# Indium-doped crystals: substitution energy, distance to the site's neighbours and maximum atomic spin moment

Each row is one of 6 indium-doped crystals. The columns give substitution energy, distance to the site's neighbours and maximum atomic spin moment. Every value was calculated with PBEsol, using GPAW.

| crystal | crystal structure | defect | substitution energy (eV) | mean distance to neighbours (Å) | max. spin moment of an atom (μB) |
|---|---|---|---|---|---|
| PbF2 | Pnma | In-doped, cell of 24 atoms | 1.238 | 2.418 | 0.30 |
| SnF2 | P4_12_12 | In-doped, cell of 24 atoms | 1.103 | 2.191 | 0.29 |
| SnO2 | – | In-doped, sheet, cell of 36 atoms | 2.485 | 2.159 | 0.08 |
| ZrTi3O8 | C222 | In-doped, cell of 36 atoms | 6.856 | 2.149 | 0.29 |
| MnGeO3 | R-3 | In-doped, cell of 40 atoms | 0.753 | 2.141 | 4.28 |
| ZnGeO3 | R-3 | In-doped, cell of 40 atoms | 2.865 | 2.132 | 0.05 |

- The substitution energy and the maximum atomic spin moment tend to move in opposite directions. Crystals with a higher substitution energy mostly have a smaller maximum atomic spin moment.
- In-doped ZrTi3O8 and In-doped SnO2 form an exception. In-doped ZrTi3O8 has a higher substitution energy (6.856 eV against 2.485 eV). Its maximum atomic spin moment is larger all the same (0.29 μB against 0.08 μB).
- For maximum atomic spin moment, In-doped MnGeO3 leads with 4.28 μB. In-doped ZnGeO3 comes last with 0.05 μB.

All defects are in the neutral state. Energies are given for exchange of atoms with the pure elements.